# Band gap, density of states near the Fermi level, density and volume per atom for a set of crystals that contain calcium

The table below lists the band gap, density of states near the Fermi level, density and volume per atom of 7 crystals that contain calcium, all of which were calculated with r2SCAN+SOC in the unnamed plane-wave code.

```
crystal     structure  band gap (eV)  DOS within 0.2 eV of the Fermi level (states/eV per atom)  density (g/cm³)  volume per atom (Å³)
Ca6PbBiN2       Fm-3m          0.000                                                      0.411              4.9                 23.36
CaLiPb          P-6m2          0.000                                                      0.339              5.5                 25.55
CaPb2        P6_3/mmc          0.000                                                      0.361              7.8                 32.13
Ca6SiBiN2       Fm-3m          0.000                                                      0.509              3.7                 22.55
CaLiSn          P-6m2          0.000                                                      0.361              3.7                 25.01
CaLiGa          P-6m2          0.000                                                      0.740              2.8                 23.29
CaSn3      Cu3Au type          0.000                                                      0.299              6.2                 26.57
```

The volume per atom ranges from 22.55 Å³ for Ca6SiBiN2 up to 32.13 Å³ for CaPb2. As the volume per atom becomes larger, the density generally becomes higher as well, though a few crystals may depart from this pattern. The comparison between CaLiSn and Ca6PbBiN2 runs the other way. Although the volume per atom of CaLiSn is larger, at 25.01 Å³ against 23.36 Å³, its density is lower, at 3.7 g/cm³ against 4.9 g/cm³. The relation used here is that density equals the mean atomic mass divided by the volume per atom, where a mass in u and a volume in Å³ give a density in g/cm³ once multiplied by 1.6605. Ca6PbBiN2 and CaLiGa have almost the same volume per atom (23.36 Å³ and 23.29 Å³), yet their density differs clearly, at 4.9 g/cm³ and 2.8 g/cm³.